The entries of the following table give the band gap and electron affinity of 10 films with (11-20) faces, as computed with LDA in CP2K 2026.2. Before these calculations, the structures were relaxed with a different method, PBEsol.

```
crystal             crystal structure                    film  band gap (eV)  electron affinity (eV)
AlInP2(11-20)                    P3m1                  18.0 Å          1.216                   4.191
Zn4CdSe5(11-20)                   R3m                   6.1 Å          1.767                   3.971
GaInSbAs(11-20)                  P3m1                   6.4 Å          0.358                   4.679
Ga3In2As5(11-20)                  R3m                   4.1 Å          1.477                   3.780
In2AsN(11-20)                     R3m                   3.9 Å          1.296                   4.092
Hg5Ge3Sn2S5(11-20)                  –  9 Å, Sn at the surface          0.490                   4.299
Zn2Hg3Te4Se(11-20)                R3m                   6.6 Å          1.208                   4.043
HgGeS(11-20)                        –  9 Å, Ge at the surface          0.444                   4.494
ScAlN2(11-20)                    P3m1                   6.7 Å          2.306                   2.362
Al4AsP3(11-20)                    R3m                   7.8 Å          1.236                   4.526
```

At 4.679 eV, the electron affinity of GaInSbAs(11-20) is largest among these crystals, and at 2.362 eV, that of ScAlN2(11-20) is smallest. In these crystals, a larger band gap generally goes along with a smaller electron affinity. A counterexample is provided by Al4AsP3(11-20), whose band gap of 1.236 eV is larger than the 0.490 eV of Hg5Ge3Sn2S5(11-20), while its electron affinity of 4.526 eV is larger than that of Hg5Ge3Sn2S5(11-20), which is 4.299 eV.